## Calculated surface energy and mean nearest-neighbour distance of films that contain lanthanum

Below are 16 films that contain lanthanum with their surface energy and mean nearest-neighbour distance, as calculated using the unnamed code with r2SCAN.

<table>
<tr><th>crystal</th><th>crystal structure</th><th>film</th><th>surface energy (J/m²)</th><th>mean nearest-neighbour distance (Å)</th></tr>
<tr><td>LaTaSiGeO8(100)</td><td>I-4m2</td><td>10.4 Å</td><td>0.690</td><td>1.774</td></tr>
<tr><td>LaTaO4(100)</td><td>I-4m2</td><td>6.0 Å</td><td>0.737</td><td>1.995</td></tr>
<tr><td>LaTiO3(100)</td><td>Pnma</td><td>11.2 Å</td><td>1.263</td><td>2.049</td></tr>
<tr><td>LaYO3(001)</td><td>C2/m</td><td>11.4 Å</td><td>0.840</td><td>2.279</td></tr>
<tr><td>LaBiTeO2(100)</td><td>I4mm</td><td>4.0 Å</td><td>0.615</td><td>2.346</td></tr>
<tr><td>LaNi2SiSn(100)</td><td>I4mm</td><td>6.4 Å</td><td>1.327</td><td>2.422</td></tr>
<tr><td>LaOF(0001)</td><td>R-3m</td><td>13.4 Å</td><td>0.922</td><td>2.455</td></tr>
<tr><td>LaAgSO(100)</td><td>P4/nmm</td><td>16.4 Å</td><td>0.967</td><td>2.467</td></tr>
<tr><td>LaNiSi(100)</td><td>I4_1md</td><td>8.4 Å</td><td>1.354</td><td>2.523</td></tr>
<tr><td>LaIrP(110)</td><td>I4_1md</td><td>8.7 Å</td><td>1.134</td><td>2.541</td></tr>
<tr><td>LaSi(010)</td><td>Pnma</td><td>7.9 Å</td><td>0.871</td><td>2.757</td></tr>
<tr><td>LaPd2Sb2(100)</td><td>P4/nmm</td><td>7.0 Å</td><td>0.840</td><td>2.757</td></tr>
<tr><td>La3ScGe3(11-20)</td><td>P-6m2</td><td>7.0 Å</td><td>1.109</td><td>2.844</td></tr>
<tr><td>LaPd3(111)</td><td>Cu3Au type</td><td>7.3 Å</td><td>1.233</td><td>2.896</td></tr>
<tr><td>La2SbTe3(100)</td><td>P4/nmm</td><td>6.6 Å</td><td>0.841</td><td>3.134</td></tr>
<tr><td>La3Pb7(100)</td><td>Cmmm</td><td>9.5 Å</td><td>0.667</td><td>3.266</td></tr>
</table>

The highest surface energy in the table belongs to LaNiSi(100) (1.354 J/m²), the lowest to LaBiTeO2(100) (0.615 J/m²). There is no evident trend linking surface energy to mean nearest-neighbour distance in the data below. For LaNi2SiSn(100) and LaOF(0001), mean nearest-neighbour distance is almost identical at 2.422 Å and 2.455 Å, whereas surface energy differs clearly, at 1.327 J/m² and 0.922 J/m².